**Table of crystals of space group Cm with their minimum optical phonon frequency and shear modulus**

I calculated the minimum optical phonon frequency and shear modulus for 9 crystals of space group Cm with PET-OMAD-S, using UPET 0.3.1, and put the results in the table below.

| crystal | min. optical phonon at Γ (cm⁻¹) | shear modulus (GPa) |
|---|---|---|
| HfMoAs4 | 115 | 76.29 |
| Ta3NbCN3 | 82 | 51.79 |
| Li3V3SeS5 | 116 | 43.33 |
| Si6Ge5Sn | 48 | 39.91 |
| Al8In2Sb5P5 | 35 | 29.43 |
| Cu2HgSnSeS3 | 40 | 21.45 |
| In4Sb3P | 29 | 19.40 |
| MgHgS2 | 22 | 15.04 |
| Ge7Pb3C2 | 12 | 9.41 |

Broadly, the crystals with a higher shear modulus are the ones with a higher minimum optical phonon frequency, though there are exceptions. One exception is HfMoAs4 compared with Li3V3SeS5: the shear modulus of HfMoAs4 is higher (76.29 GPa against 43.33 GPa), but its minimum optical phonon frequency is lower, at 115 cm⁻¹ against 116 cm⁻¹. Li3V3SeS5 has the highest minimum optical phonon frequency in the table (116 cm⁻¹), and Ge7Pb3C2 has the lowest minimum optical phonon frequency (12 cm⁻¹).